Computed values of shear modulus, elastic constant C12 and density across crystals of two elements

For 11 crystals of two elements, the shear modulus, elastic constant C12 and density were calculated with LDA using SIESTA 5.4.2. The results are collected in the following table.

```
crystal	structure	shear modulus (GPa)	C12 (GPa)	density (g/cm³)
NbN	WC type	235.4	235.31	8.42
PdIr3	Cu3Au type	158.7	283.99	20.39
HfRu	CsCl type	108.1	137.65	14.45
AlIr	CsCl type	104.3	220.01	13.86
TaZn3	Cu3Au type	101.9	126.41	11.38
ZnRh	CsCl type	97.2	186.57	10.94
YSe	rock salt	37.8	20.47	6.15
Sn3N4	I-43d	33.1	68.18	6.88
HgSe	rock salt	28.4	56.94	10.46
GaS	R-3m	24.0	30.79	4.05
InSb	rock salt	19.6	25.71	7.27
```

In general, the density is higher where the elastic constant C12 is higher, with some exceptions. Not every pair follows the trend, however. NbN has a higher elastic constant C12 than HfRu, with 235.31 GPa compared with 137.65 GPa, but its density of 8.42 g/cm³ is lower than the 14.45 g/cm³ of HfRu. No crystal in the table exceeds the density of PdIr3, which is 20.39 g/cm³, and none falls below that of GaS, which is 4.05 g/cm³.